**Computed formation energy and effective electron mass of crystals that contain oxygen**

This table lists formation energy and effective electron mass for 18 crystals that contain oxygen. All values were calculated with PBEsol in VASP 6.6.1.

| crystal | formation energy (eV/atom) | electron mass (mₑ) |
|---|---|---|
| NbAg3O4 (C2/c) | -1.1893 | 2.0 |
| BaSeO (Cc) | -1.7226 | 0.5 |
| K3Cr2AgO8 (P-3m1) | -1.8288 | 2.5 |
| Zn2SiSnO6 (R3) | -1.8950 | 0.2 |
| SrGa2Ge2O8 (P-3) | -2.0769 | 0.4 |
| Sr5Se4O (I4/mmm) | -2.0906 | 0.4 |
| Sc3GaCu4O8 (P-3m1) | -2.1607 | 0.6 |
| TaNb2SbO10 (P4mm) | -2.2837 | 0.4 |
| Zr2SnPbO8 (Cmm2) | -2.3813 | 0.4 |
| Sc4Cu3AgO8 (R-3m) | -2.4030 | 0.6 |
| Mg5Zn2O7 (C2/m) | -2.4189 | 0.3 |
| Hf2ZnGeO6 (R3) | -2.5819 | 0.7 |
| HfSi2SnO8 (I-4) | -2.7209 | 0.4 |
| BaTi2PbO6 (Pm) | -2.8149 | 0.8 |
| ZrHf2SnO8 (Pm) | -3.1177 | 0.5 |
| TiO2 (Pbcn) | -3.1515 | 1.9 |
| Hf3SnO8 (C222) | -3.1524 | 0.7 |
| MgSc4ZnO8 (F-43m) | -3.1919 | 0.6 |

No clear trend links formation energy and effective electron mass in these data.